**Crystals that contain antimony, computed mean nearest-neighbour distance and formation energy**

The table lists mean nearest-neighbour distance and formation energy for 10 crystals that contain antimony. All values were calculated with PBE in the unnamed code.

| crystal | structure | mean nearest-neighbour distance (Å) | formation energy (eV/atom) |
|---|---|---|---|
| CaSb2 | P2_1/m | 3.1021 | -0.6179 |
| LaCrSb3 | Pbcm | 2.9211 | -0.4927 |
| CaCoPdSb2 | I-4m2 | 2.7714 | -0.4271 |
| Mg6BiSbAs2 | Aem2 | 2.7392 | -0.4251 |
| In6Sb3AsP2 | P31m | 2.6766 | -0.1275 |
| Na3SbS4 | I-43m | 2.5948 | -0.7717 |
| Li2Sb2SeS3 | Pm | 2.5352 | -0.6429 |
| Al5Sb2P3 | R3m | 2.4572 | -0.3705 |
| Co3NiSb3As5 | Pm | 2.4038 | -0.2062 |
| FeSbO3 | R3c | 1.9533 | -1.1999 |

In this table, the formation energy does not follow the mean nearest-neighbour distance in any clear way. The mean nearest-neighbour distance is largest for CaSb2 (3.1021 Å) and smallest for FeSbO3 (1.9533 Å).